The table lists the band gap and mean nearest-neighbour distance of 17 crystals of three elements. We calculate all values with GAM in VASP.

| crystal | band gap (eV) | mean nearest-neighbour distance (Å) |
|---|---|---|
| Al4Ni3Ag (Im-3m) | 0.00 | 2.58 |
| TiMoN (Imma) | 0.00 | 2.04 |
| Ga2PN (P4/mmm) | 0.00 | 2.39 |
| CaCuSb (P6_3/mmc) | 0.00 | 2.87 |
| Hf2CN (Pnnm) | 0.00 | 2.27 |
| SrMnSn (P4/nmm) | 0.00 | 3.09 |
| SrPtAs (P6_3/mmc) | 0.00 | 2.80 |
| SrRu2O6 (P-31m) | 0.00 | 2.02 |
| Al5Sb3P2 (R3m) | 0.34 | 2.50 |
| Al7Sb3As4 (R3m) | 0.36 | 2.55 |
| AlFeO3 (R3c) | 0.87 | 1.91 |
| Mg3PN (Pm-3m) | 1.38 | 2.26 |
| Bi2TeO6 (Cmce) | 1.48 | 2.08 |
| SrCa2Te3 (P-3m1) | 1.76 | 3.29 |
| YCuO2 (R-3m) | 2.56 | 1.98 |
| Mg4Se3S (P-43m) | 2.72 | 2.54 |
| CaMg2S3 (P-3m1) | 3.16 | 2.68 |

Of all entries, SrCa2Te3 shows the largest mean nearest-neighbour distance, at 3.29 Å, while AlFeO3 shows the smallest mean nearest-neighbour distance, at 1.91 Å. The mean nearest-neighbour distance and the band gap show no clear relation in this table. TiMoN and Bi2TeO6 have nearly the same mean nearest-neighbour distance (2.04 Å and 2.08 Å) but clearly different band gap (0.00 eV and 1.48 eV).